We calculated the distance to the site's neighbours and density of states near the Fermi level of 11 point defects in crystals that contain carbon with LDA, using Quantum ESPRESSO, and collect the values below.

| crystal | crystal structure | defect | mean distance to neighbours (Å) | DOS within 0.4 eV of the Fermi level (states/eV per atom) |
|---|---|---|---|---|
| Nb2CS2 | – | In-doped, sheet, cell of 35 atoms | 2.47 | 0.2 |
| Ti3CN2 | P2_1/m | 25% B | 2.15 | 0.3 |
| Ta4NbC5 | R-3m | 25% Hf | 2.26 | 0.3 |
| VC | rock salt | 25% Ti | 2.06 | 0.5 |
| ZrHfCN | R3m | S-doped, cell of 28 atoms | 2.45 | 0.2 |
| Ti4CN3 | Pmmm | 16.7% Cl | 2.36 | 0.4 |
| Hf3CN2 | P6_322 | 25% Se | 2.50 | 0.2 |
| Ta2CN | Pmma | O-doped, cell of 32 atoms | 2.26 | 0.4 |
| Nb5C2N3 | P-6m2 | 20% Ti | 2.17 | 0.5 |
| HfC | rock salt | N-doped, cell of 32 atoms | 2.29 | 0.1 |
| ZrVC2 | P4/mmm | B-doped, cell of 32 atoms | 2.24 | 0.4 |

Crystals with a larger distance to the site's neighbours mostly have a lower density of states near the Fermi level. Compare Ti4CN3 with 16.7% Cl and Ti3CN2 with 25% B: the distance to the site's neighbours is 2.36 Å for Ti4CN3 with 16.7% Cl and 2.15 Å for Ti3CN2 with 25% B, while the density of states near the Fermi level is 0.4 states/eV per atom and 0.3 states/eV per atom. Against the tendency, the density of states near the Fermi level of Ti4CN3 with 16.7% Cl is higher. The comparison of In-doped Nb2CS2 with N-doped HfC gives one more exception. With 2.47 Å, the distance to the site's neighbours of In-doped Nb2CS2 is larger than the 2.29 Å of N-doped HfC, but the density of states near the Fermi level of In-doped Nb2CS2 is higher, 0.2 states/eV per atom against 0.1 states/eV per atom. Hf3CN2 with 25% Se reaches the largest distance to the site's neighbours in the table (2.50 Å), while VC with 25% Ti has the smallest (2.06 Å). The mean distance to the site's neighbours is 2.41 Å for the 3 crystals that contain hafnium and 2.25 Å for the remaining ones.